## Results: volume per atom, density and minimum direct gap for crystals that contain sulfur

For 8 crystals that contain sulfur I calculated the volume per atom, density and minimum direct gap with AM05, using Quantum ESPRESSO 7.5. The results are in the table. Unlike the other columns, the mean atomic mass follows directly from the formula.

| crystal | structure | volume per atom (Å³) | mean atomic mass (u) | density (g/cm³) | minimum direct gap (eV) |
|---|---|---|---|---|---|
| Y2SO2 | P-3m1 | 16.101 | 48 | 4.99 | 3.32 |
| Be3HgSeS3 | P3m1 | 17.393 | 50 | 4.81 | 1.27 |
| MgZnS2 | P3m1 | 20.974 | 38 | 3.04 | 2.42 |
| MgCdS2 | P3m1 | 23.920 | 50 | 3.49 | 1.93 |
| MgHgS2 | P3m1 | 24.226 | 72 | 4.95 | 0.73 |
| Mg3HgSeS3 | P3m1 | 24.382 | 56 | 3.82 | 1.19 |
| Cd3HgSeS3 | P3m1 | 26.096 | 89 | 5.67 | 0.31 |
| Hg3S2Cl2 | I2_13 | 26.481 | 105 | 6.60 | 2.05 |

Of all entries, Hg3S2Cl2 comes out with the highest density (6.60 g/cm³). The lowest density is that of MgZnS2, at 3.04 g/cm³. On the whole, the mean atomic mass is higher where the density is higher. I note Y2SO2 against Mg3HgSeS3 as an exception: the density is 4.99 g/cm³ vs. 3.82 g/cm³, so the density of Y2SO2 is higher, while its mean atomic mass, 48 u, is lower than the 56 u I get for Mg3HgSeS3. I checked why Mg3HgSeS3 falls behind Y2SO2 in density when its atoms are heavier. The volume per atom is 24.382 Å³ for Mg3HgSeS3 and 16.101 Å³ for Y2SO2, and density is mass over volume per atom, so the extra room settles it. Mean density: 3.83 g/cm³ for the 4 crystals that contain magnesium, 5.52 g/cm³ for the others. In the series MgZnS2 3.04 g/cm³, MgCdS2 3.49 g/cm³, MgHgS2 4.95 g/cm³, where one element is replaced by the next one down its group, the density increases each time.